Here are the density of states near the Fermi level and lattice parameter a for 14 crystals of space group I4/mmm. All values were calculated with LDA, using ABINIT.

```
crystal   DOS within 0.2 eV of the Fermi level (states/eV per atom)  a (Å)
BaRu2As2                                                      0.338   4.12
BaZn2P2                                                       0.069   3.93
BaIr2P2                                                       0.519   3.91
Pt2Si                                                         0.244   3.90
CaMo2As2                                                      0.696   3.77
InAu2                                                         0.314   3.60
Ni2Si                                                         0.387   3.58
ZrH2                                                          0.189   3.50
AlAu2                                                         0.233   3.30
Zr2HfC3                                                       0.138   3.26
WP2                                                           0.536   3.19
MoSi2                                                         0.084   3.17
Al4Ag                                                         0.325   2.86
BePd2                                                         0.319   2.72
```

In this table, the lattice parameter a and the density of states near the Fermi level are not related in any clear way. BaIr2P2 and Pt2Si have nearly the same lattice parameter a (3.91 Å and 3.90 Å), but clearly different densities of states near the Fermi level: 0.519 states/eV per atom against 0.244 states/eV per atom.